### Results for crystals of space group P3m1 that contain sulfur: band gaps

Calculated with LDA (VWN) in FLEUR, the band gaps of 8 crystals of space group P3m1 that contain sulfur are collected in the table below. Before these calculations, all structures were relaxed with PBEsol. The mean atomic mass is not a calculated result but follows from the formula. As is usual for LDA (VWN), the band gaps here are likely smaller than measured ones.

```
crystal    mean atomic mass (u)  band gap (eV)
Hg6SeS5                  120.23            0.0
HgPdS2                    92.78            0.0
Cd3HgSeS3                 89.12            0.2
Cd6SeS5                   76.14            0.5
Zn5PbS6                   60.54            0.5
MgBeHgS3                  55.01            0.9
Zn6SeS5                   52.63            1.5
Be2HgS3                   52.47            1.0
```

The series Zn6SeS5 1.5 eV, Cd6SeS5 0.5 eV, Hg6SeS5 0.0 eV changes one element down a group, and each step lowers the band gap. As a rule, a larger band gap goes with a lower mean atomic mass in this table, though not in every case. One exception is Zn6SeS5: its band gap is larger than that of Be2HgS3 (1.5 eV against 1.0 eV), yet its mean atomic mass is higher (52.63 u against 52.47 u).